**Computed mean nearest-neighbour distance and density for crystals of space group Cmmm**

The table below lists the mean nearest-neighbour distance and density of 11 crystals of space group Cmmm, all calculated with vdW-DF-C09 in SIESTA.

\begin{tabular}{lrr}
\hline
crystal & mean nearest-neighbour distance (Å) & density (g/cm³) \\
\hline
HfI2F2 & 2.33 & 5.10 \\
SiGeO4 & 1.82 & 5.18 \\
Al6CuPt3Ir2 & 2.64 & 11.81 \\
WSO & 2.12 & 9.04 \\
FeCoF4 & 1.99 & 4.54 \\
TiNbO4 & 1.98 & 5.12 \\
Al6CuPt3Rh2 & 2.63 & 10.10 \\
NiCu & 2.42 & 9.34 \\
Ba2SrNb3O9 & 2.20 & 6.45 \\
Al6Ni2CuPt3 & 2.59 & 9.48 \\
RuSO & 2.08 & 6.12 \\
\hline
\end{tabular}

Where the density is higher, the mean nearest-neighbour distance is usually larger as well. One pair that breaks the pattern is RuSO and HfI2F2. Although RuSO has a higher density (6.12 g/cm³, compared with 5.10 g/cm³ for HfI2F2), its mean nearest-neighbour distance is smaller (2.08 Å, compared with 2.33 Å). Another pair that goes against the trend is SiGeO4 and FeCoF4. Although SiGeO4 has a higher density (5.18 g/cm³, against 4.54 g/cm³ for FeCoF4), its mean nearest-neighbour distance is smaller: 1.82 Å as opposed to 1.99 Å. No crystal in the table has a density above that of Al6CuPt3Ir2, which comes to 11.81 g/cm³, and none falls below that of FeCoF4, at 4.54 g/cm³. A mean density of 10.18 g/cm³ for the 4 crystals that contain copper compares with 5.94 g/cm³ for all the others. Calculations of this kind cannot tell us whether all of these crystals can actually be made, and some of them exist only on paper.